Here 13 single layers are set side by side by their density of states near the Fermi level and work function. Every value was computed with LDA using SIESTA 5.4.2. The crystal structures used here had previously been brought to equilibrium with PBE.

| crystal | DOS within 0.2 eV of the Fermi level (states/eV per atom) | work function (eV) |
|---|---|---|
| ZrVS4 | 0.596 | 5.92 |
| TaNbMo2Se8 | 0.607 | 5.73 |
| HfVS4 | 0.530 | 5.94 |
| ReMoSe4 | 0.480 | 4.60 |
| ZrTaMo2Se8 | 0.696 | 5.76 |
| ReSeS | 0.306 | 4.73 |
| ReWS4 | 0.534 | 4.66 |
| TaWMo2Se8 | 0.472 | 5.63 |
| VSnS4 | 0.442 | 6.07 |
| WSnS4 | 0.357 | 6.18 |
| TiTaMo2Se8 | 0.667 | 5.75 |
| ZrWS4 | 0.611 | 6.35 |
| TiVS4 | 0.614 | 5.79 |

The density of states near the Fermi level and the work function show no clear connection in this table. The highest density of states near the Fermi level in the table belongs to ZrTaMo2Se8, at 0.696 states/eV per atom, while ReSeS sits at the other end with 0.306 states/eV per atom.